Mean nearest-neighbour distance, formation energy and density for a set of crystals that contain tantalum

The table below lists the mean nearest-neighbour distance, formation energy and density of 12 crystals that contain tantalum, calculated with PBE in GPAW. Keep in mind that the mean atomic mass is given by the formula. It is not an output of the calculations. Measured volumes are usually slightly smaller than those from PBE, and measured densities are correspondingly slightly higher.

| crystal | structure | mean nearest-neighbour distance (Å) | formation energy (eV/atom) | density (g/cm³) | mean atomic mass (u) |
|---|---|---|---|---|---|
| TaAl12 | Im-3 | 2.7798 | −0.0619 | 3.7 | 38.8 |
| Ti2TaAl11Ni2 | P4mm | 2.7017 | −0.3463 | 4.7 | 43.2 |
| LaTaFe4Si4 | C2/m | 2.3746 | −0.4062 | 7.5 | 65.6 |
| ScTaS2 | P-6m2 | 2.5086 | −0.9776 | 6.0 | 72.5 |
| TaNb3Co12 | P4/mmm | 2.5686 | −0.1938 | 10.1 | 72.9 |
| TaMoB2 | R-3m | 2.2504 | −0.4631 | 10.7 | 74.6 |
| TaVTeSe7 | P1 | 2.6281 | −0.4168 | 6.5 | 91.2 |
| TaAsP | P2/c | 2.5331 | −0.5715 | 9.2 | 95.6 |
| TaAl | R-3m | 2.8906 | −0.0724 | 9.9 | 104.0 |
| TaNbGeSe | P1 | 2.6268 | −0.4302 | 9.9 | 106.4 |
| Ta2Ga3Ag3 | P-4m2 | 2.8034 | 0.2545 | 10.9 | 111.8 |
| TaWSb2 | P-6m2 | 2.7644 | 0.3916 | 12.3 | 152.1 |

- Of all crystals in the table, TaAl has the largest mean nearest-neighbour distance (2.8906 Å), and TaMoB2 has the smallest mean nearest-neighbour distance (2.2504 Å).
- As a tendency, a crystal with a higher formation energy also has a larger mean nearest-neighbour distance.
- TaWSb2 and TaAl go against this tendency. The formation energy is 0.3916 eV/atom for TaWSb2 and −0.0724 eV/atom for TaAl, so it is higher for TaWSb2, but the mean nearest-neighbour distance of TaWSb2 is smaller: 2.7644 Å compared with 2.8906 Å.